For 10 films that contain oxygen, the table reports the minimum direct gap and electron affinity. All entries come from HSEsol calculations that we run in VASP. The geometries stem from an earlier relaxation at the HSE06 level.

| crystal | crystal structure | film | minimum direct gap (eV) | electron affinity (eV) |
|---|---|---|---|---|
| CaAl2O4(010) | P2_1/m | 3.8 Å | 5.3 | 1.26 |
| ZnAlNO(100) | Pca2_1 | 11.0 Å | 3.0 | 3.29 |
| Mg2ZnCdO4(11-20) | P3m1 | 5.0 Å | 3.1 | 3.34 |
| SiO2(001) | rutile | 9.4 Å | 4.5 | 3.49 |
| GaSiO3(11-20) | P-31m | 7.0 Å | 4.6 | 3.56 |
| NbAlO4(010) | P2_12_12 | 7.4 Å | 3.9 | 3.69 |
| ZnMoO4(001) | P2/c | 7.3 Å | 4.0 | 4.85 |
| TaNO(100) | P2_1/c | 14.7 Å | 2.7 | 4.99 |
| Ga2O3(010) | Pbcn | 7.5 Å | 2.6 | 5.11 |
| SnO2(101) | rutile | 10.7 Å | 2.2 | 6.13 |

The minimum direct gap ranges from 2.2 eV for SnO2(101) to 5.3 eV for CaAl2O4(010). A larger electron affinity mostly goes with a smaller minimum direct gap in this set. One exception is GaSiO3(11-20): its electron affinity is larger than that of ZnAlNO(100) (3.56 eV against 3.29 eV), yet its minimum direct gap is larger (4.6 eV against 3.0 eV).